### Results for crystals of the Cu3Au type that contain niobium: formation energy and lattice parameter a

This table lists the formation energy and lattice parameter a of 11 crystals of the Cu3Au type that contain niobium, calculated with PET-OMAD-S in UPET 0.3.1. The mean atomic mass column comes straight from the chemical formula, not from the calculations.

| crystal | formation energy (eV/atom) | mean atomic mass (u) | a (Å) |
|---|---|---|---|
| Ti3Nb | 0.09 | 59.13 | 4.0763 |
| NbZn3 | −0.18 | 72.26 | 3.8780 |
| MgNb3 | 0.26 | 75.76 | 4.1594 |
| Nb3Si | −0.27 | 76.70 | 4.0286 |
| Nb3Ga | −0.15 | 87.11 | 4.0660 |
| Nb3Ge | −0.22 | 87.84 | 4.0556 |
| Nb3Sn | −0.10 | 99.36 | 4.1788 |
| NbRh3 | −0.55 | 100.41 | 3.8437 |
| Nb3Pb | 0.15 | 121.48 | 4.2126 |
| NbW3 | 0.50 | 161.11 | 4.0411 |
| NbIr3 | −0.60 | 167.39 | 3.8836 |

The lattice parameter a ranges from 3.8437 Å for NbRh3 up to 4.2126 Å for Nb3Pb. The formation energy and the lattice parameter a mostly move together, so a higher formation energy usually means a larger lattice parameter a. NbW3 and Nb3Sn go against the trend. With 0.50 eV/atom against −0.10 eV/atom, NbW3 has the higher formation energy, yet its lattice parameter a of 4.0411 Å is smaller than the 4.1788 Å of Nb3Sn. NbZn3 breaks the pattern too when set against Nb3Si. Its formation energy is higher (−0.18 eV/atom compared with −0.27 eV/atom), but the lattice parameter a of NbZn3 (3.8780 Å) is smaller than that of Nb3Si (4.0286 Å). The series Nb3Si 4.0286 Å, Nb3Ge 4.0556 Å, Nb3Sn 4.1788 Å, Nb3Pb 4.2126 Å swaps one element for the next one down its group, and each time the lattice parameter a goes up.